The table lists the band gap, density and lattice parameter a of 7 crystals with the rutile structure, calculated with OFR2 in VASP. No calculation lies behind the mean atomic mass. The formula fixes it.

```
crystal	band gap (eV)	density (g/cm³)	a (Å)	mean atomic mass (u)
RuSe2	0.0	7.16	5.6039	86.34
IrO2	0.0	11.60	4.4955	74.74
RuS2	0.0	5.33	5.3186	55.06
RuO2	0.0	7.11	4.4733	44.36
GeO2	1.7	6.15	4.4236	34.88
Na2O	1.1	2.14	5.1633	20.66
Li2O	3.6	1.76	4.2843	9.96
```

On the whole, sorting by lattice parameter a also sorts by mean atomic mass, with some departures. Na2O and RuO2 do not fit. The lattice parameter a is larger for Na2O (5.1633 Å against 4.4733 Å), while the mean atomic mass of Na2O is lower (20.66 u against 44.36 u). Mean lattice parameter a: 5.1319 Å for the 3 crystals that contain ruthenium, 4.5917 Å for the rest. In the series RuO2 4.4733 Å, RuS2 5.3186 Å, RuSe2 5.6039 Å, the lattice parameter a increases at every step down the group. Lattice parameter a ranges from 4.2843 Å for Li2O to 5.6039 Å for RuSe2.